The table lists the density of states near the Fermi level and volume per atom of 10 crystals that contain carbon, calculated with revPBE in SIESTA. Unlike the other columns, the mean atomic mass follows directly from the formula. Measured volumes are usually slightly smaller than those from revPBE, so its densities run slightly low.

```
crystal   structure  DOS within 0.2 eV of the Fermi level (states/eV per atom)  mean atomic mass (u)  volume per atom (Å³)
Ge3C          P-4m2                                                      0.109                  57.5                 18.31
Si2C          P-3m1                                                      0.154                  22.7                 15.75
Si3Ge3C2        R3m                                                      0.156                  40.8                 16.88
TiNbC2       P4/mmm                                                      0.329                  41.2                 10.92
Ta2Nb3C5       Immm                                                      0.347                  70.1                 11.35
Ti5C2N3        C2/m                                                      0.357                  30.5                  9.97
Nb2Ge3C5        R3m                                                      0.362                  46.4                 13.60
TaCrC2       P4/mmm                                                      0.407                  64.2                 10.48
Nb5C2N3        C2/m                                                      0.442                  53.1                 11.18
HfCo3C2      P6/mmm                                                      0.687                  63.2                 10.03
```

- Crystals with a higher density of states near the Fermi level mostly have a smaller volume per atom.
- The tendency fails for Nb2Ge3C5 and TiNbC2. Although Nb2Ge3C5 has the higher density of states near the Fermi level, 0.362 states/eV per atom against 0.329 states/eV per atom, its volume per atom of 13.60 Å³ is larger than the 10.92 Å³ of TiNbC2.
- The 3 crystals that contain germanium have a mean volume per atom of 16.26 Å³, the others one of 11.38 Å³.